Below are 10 point defects in crystals that contain aluminium, each with its maximum shift of a host atom, outward shift of the neighbours and defect formation energy as calculated with MACE-MPA-0 in MACE.

```
crystal	crystal structure	defect	max. shift of a host atom (Å)	mean outward shift of neighbours (Å)	defect formation energy (eV)
AlIn2N3	Cmc2_1	N vacancy (next to 2 Al), cell of 23 atoms	0.371	0.2	2.65
Sc2AlSi2	P4/mbm	Si-on-Sc antisite, cell of 30 atoms	0.045	0.0	3.21
AlGaO3	Cm	Al-on-Ga antisite (6-fold site), cell of 30 atoms	0.081	-0.1	-2.96
Al6InP7	R3m	In-on-Al antisite (site 4 of 6), cell of 42 atoms	0.161	0.1	0.92
Al4C3	C2/m	Al vacancy (site 2 of 2), +1.2% biaxial strain in the (11-20) plane, cell of 27 atoms	0.317	0.2	3.65
AlGa2InO6	R3	Ga-on-Al antisite, cell of 40 atoms	0.069	0.1	2.96
LiAlO2	R-3m	Li vacancy, cell of 27 atoms	0.065	0.0	3.95
TiAlGa	I4_1md	Ti-on-Al antisite (next to 2 Al, 6 Ga and 4 Ti), cell of 24 atoms	0.072	0.0	0.29
Al2SbAs	Cm	Sb-on-Al antisite (site 4 of 6), cell of 24 atoms	0.207	0.2	1.29
Al2Ga3As4P	R3m	P-on-Al antisite (next to 1 As and 3 P), cell of 30 atoms	0.068	0.0	2.51
```

Ranking the crystals by outward shift of the neighbours and by maximum shift of a host atom gives broadly similar orders, with a larger outward shift of the neighbours usually meaning a larger maximum shift of a host atom. Counter to this tendency, the maximum shift of a host atom of the Si-on-Sc antisite in Sc2AlSi2 (0.045 Å) is smaller than that of the Al-on-Ga antisite in AlGaO3 (0.081 Å), even though the outward shift of the neighbours of the Si-on-Sc antisite in Sc2AlSi2 is larger (0.0 Å vs -0.1 Å). Of all entries, the N vacancy in AlIn2N3 reaches the largest maximum shift of a host atom (0.371 Å), while the Si-on-Sc antisite in Sc2AlSi2 shows the smallest (0.045 Å). Among the 4 crystals that contain gallium, the mean maximum shift of a host atom is 0.073 Å, against 0.194 Å for all other entries.